The table below lists the density of states near the Fermi level and work function of 11 films with (110) faces. All values were calculated with HISS in the unnamed plane-wave code. Be aware that the structures were not relaxed with the same method. The relaxation was done earlier with r2SCAN.

| crystal | crystal structure | film | DOS within 0.2 eV of the Fermi level (states/eV per atom) | work function (eV) |
|---|---|---|---|---|
| La2BiTe(110) | I4_1/amd | 9.2 Å | 0.49 | 3.090 |
| Ti4CO(110) | I4_1md | 9.9 Å | 0.42 | 3.240 |
| ZrAg5(110) | P4/mmm | 8.3 Å | 0.48 | 3.827 |
| Sc3AuRu2(110) | P4/mmm | 9.2 Å | 0.49 | 4.019 |
| Ti2TaBi(110) | P4/mmm | 4.9 Å | 0.70 | 4.189 |
| TiRu2Si(110) | Heusler | 6.3 Å | 0.30 | 4.367 |
| Nb8Au(110) | I4/mmm | 13.7 Å | 0.78 | 4.530 |
| V8Au(110) | I4/mmm | 12.5 Å | 0.71 | 4.586 |
| TiAlCu2(110) | Heusler | 6.3 Å | 0.52 | 4.655 |
| Ta3WMo2(110) | P4/mmm | 9.0 Å | 0.61 | 4.932 |
| Ta8Co(110) | I4/mmm | 6.8 Å | 0.83 | 5.105 |

The highest density of states near the Fermi level in the table belongs to Ta8Co(110), at 0.83 states/eV per atom. At the other end, TiRu2Si(110) has the lowest density of states near the Fermi level, at 0.30 states/eV per atom. There is a general tendency for a higher density of states near the Fermi level to go with a larger work function. Do not expect it to hold for every pair. A case that breaks the pattern is La2BiTe(110). Its density of states near the Fermi level of 0.49 states/eV per atom is higher than the 0.30 states/eV per atom of TiRu2Si(110), and yet its work function, at 3.090 eV, is smaller than the 4.367 eV of TiRu2Si(110). Averaged over the 3 crystals that contain tantalum, the density of states near the Fermi level is 0.71 states/eV per atom, compared with 0.52 states/eV per atom for the rest.